### Calculated formation energies of crystals of space group Fd-3m that contain oxygen

The table below gives the calculated formation energies of 7 crystals of space group Fd-3m that contain oxygen, obtained with PBEsol in SIESTA. Note on the columns: the mean atomic mass is taken from the formula, not calculated.

```
crystal  mean atomic mass (u)  formation energy (eV/atom)
LiReO4                  42.86                      -1.888
CsW2O6                  66.29                      -2.333
NaTaO3                  50.39                      -2.718
RbW2O6                  61.02                      -2.265
SnO2                    50.24                      -1.550
LiNiO2                  24.41                      -1.473
MnO2                    28.98                      -1.724
```

On the whole, the mean atomic mass is lower where the formation energy is higher. Not every pair fits. CsW2O6 has a formation energy of -2.333 eV/atom and NaTaO3 one of -2.718 eV/atom, yet the mean atomic mass of CsW2O6 (66.29 u) is higher than that of NaTaO3 (50.39 u). The highest formation energy belongs to LiNiO2 (-1.473 eV/atom), the lowest formation energy to NaTaO3 (-2.718 eV/atom).